For 9 crystals that contain gallium, the volume per atom and density were calculated with PBE using VASP, and the results are collected in the table below. The mean atomic mass is determined by the formula and does not depend on the calculations. Bear in mind that volumes from PBE are typically a little too large, which makes the densities slightly too low.

```
crystal            volume per atom (Å³)  mean atomic mass (u)  density (g/cm³)
GaBiSe4 (P6/mmm)                  24.58                 99.10            6.695
Ga4O (Pm-3m)                      17.82                 58.98            5.496
Ga2SnSe3 (P1)                     25.14                 82.51            5.449
Ga3InSe2 (P6mm)                   24.62                 80.32            5.417
GaP (rock salt)                   17.18                 50.35            4.866
GaIn3P4 (P1)                      24.96                 67.26            4.475
GaP2 (P1)                         16.63                 43.89            4.383
NbAl4Ga2 (P6/mmm)                 19.34                 48.61            4.174
GaS5 (P4/mmm)                     28.87                 38.34            2.205
```

Knowing the volume per atom of a crystal in this table tells us little about its mean atomic mass.